The table below lists the density of states near the Fermi level and maximum atomic spin moment of 10 point defects in crystals that contain cobalt, all calculated with SCAN in VASP 6.6.1. Keep in mind that the geometries come from an earlier relaxation with PBEsol.

| crystal | crystal structure | defect | DOS within 0.4 eV of the Fermi level (states/eV per atom) | max. spin moment of an atom (μB) |
|---|---|---|---|---|
| Al2CoAg | P4/mmm | 25% Ni, −3% biaxial strain in the (001) plane | 0.275 | 0.7 |
| Al4Co2NiAg | Pmmm | 25% Au | 0.291 | 1.3 |
| TiCo2Sn | Heusler | Pd-doped, cell of 32 atoms | 0.191 | 1.3 |
| CoCu | R-3m | 25% Al | 0.387 | 1.5 |
| Al2CoNi3 | P4mm | Al-on-Ni antisite (site 1 of 3), cell of 24 atoms | 0.507 | 1.5 |
| VCoSb | half-Heusler | Mo-doped, cell of 24 atoms | 0.826 | 1.7 |
| Co | hcp | 6.25% Ag, −1.2% biaxial strain in the (0001) plane | 0.790 | 1.8 |
| Co2Pd | I4/mmm | 20% Cu | 0.737 | 1.9 |
| CoNiCu | I4mm | Ni-on-Co antisite, cell of 27 atoms | 0.817 | 2.0 |
| Fe5Co2Ni3 | P2/m | 20% Pt | 0.742 | 3.0 |

Comparing the columns, crystals with a larger maximum atomic spin moment mostly have a higher density of states near the Fermi level as well. Compare Fe5Co2Ni3 with 20% Pt and Mo-doped VCoSb. Fe5Co2Ni3 with 20% Pt has the larger maximum atomic spin moment, 3.0 μB against 1.7 μB. But its density of states near the Fermi level, 0.742 states/eV per atom, is lower than the 0.826 states/eV per atom of Mo-doped VCoSb. The highest density of states near the Fermi level in the table belongs to Mo-doped VCoSb (0.826 states/eV per atom). The lowest belongs to Pd-doped TiCo2Sn (0.191 states/eV per atom).